### Crystals that contain sodium: formation energy and maximum atomic spin moment

Calculated values of formation energy and maximum atomic spin moment are given for 10 crystals that contain sodium. All calculations were carried out in VASP at the PBE+U level.

| crystal | formation energy (eV/atom) | max. spin moment of an atom (μB) |
|---|---|---|
| NaCr2F7 (C2/c) | −3.06 | 2.90 |
| Na2V2MnO7 (P-42_1m) | −2.32 | 4.55 |
| Na3Tl2CoO4 (Pmn2_1) | −1.29 | 2.92 |
| NaLiCrF5 (P-1) | −3.13 | 2.92 |
| Na2EuIn4 (Cmcm) | −0.20 | 6.76 |
| Na2MnInF7 (Ima2) | −2.95 | 4.66 |
| NaVSe2O8 (C2/m) | −1.62 | 1.87 |
| Na4VCuO5 (Cmcm) | −1.87 | 1.01 |
| Na2V2CoO7 (P-42_1m) | −2.20 | 2.67 |
| Na2ZnFeF7 (Ima2) | −2.80 | 4.43 |

The formation energy and the maximum atomic spin moment appear to be unrelated for the crystals listed here. When the table is divided into the 5 crystals that contain oxygen and the rest, mean values of the maximum atomic spin moment of 2.60 μB and 4.33 μB are found. Of all entries, Na2EuIn4 has the largest maximum atomic spin moment, at 6.76 μB, and Na4VCuO5 the smallest, at 1.01 μB.

Calculations of this kind do not show whether all of these crystals can be made. Some of them exist only on paper.